# Computed formation energy, density and mean nearest-neighbour distance for crystals of space group Cm

Listed here are 12 crystals of space group Cm with their formation energy, density and mean nearest-neighbour distance, calculated with PET-MAD-S 1.6+D3(BJ) in UPET 0.3.1. Unlike the other columns, the mean atomic mass comes from the formula, not from the calculations.

```
crystal     mean atomic mass (u)  formation energy (eV/atom)  density (g/cm³)  mean nearest-neighbour distance (Å)
In2TeSe                    109.1                     −0.5553              5.6                                2.709
ZnCd2Te3                   112.2                     −0.5424              5.8                                2.708
In4TeSe2S                   97.1                     −0.6238              5.4                                2.629
GaInAs2                     83.6                     −0.3868              5.5                                2.492
W2Mo2Se3S5                  79.7                     −0.9124              7.0                                2.430
W3Se2S4                     93.1                     −0.8856              8.3                                2.430
Ga3SbAsP                    72.8                     −0.3587              5.2                                2.418
W2MoS6                      72.9                     −1.0338              6.8                                2.404
Al3As2P                     43.6                     −0.6319              3.3                                2.399
AlCuBr2Cl2                  53.5                     −1.1934              3.9                                2.397
AlGaInBP4                   43.3                     −0.3152              3.8                                2.185
Sc2Al3GaN6                  27.1                     −1.5294              4.8                                2.044
```

At 2.709 Å, the mean nearest-neighbour distance of In2TeSe is the largest in the set. The mean nearest-neighbour distance of Sc2Al3GaN6 is the smallest, at 2.044 Å. In general, a larger mean nearest-neighbour distance goes with a higher mean atomic mass, with some exceptions. Compare In2TeSe and ZnCd2Te3. The mean nearest-neighbour distance is 2.709 Å for In2TeSe and 2.708 Å for ZnCd2Te3. The mean atomic mass of In2TeSe, 109.1 u, is nevertheless lower than that of ZnCd2Te3, 112.2 u.

Whether every crystal here can be made is not shown by calculations of this kind. Some of them exist only on paper.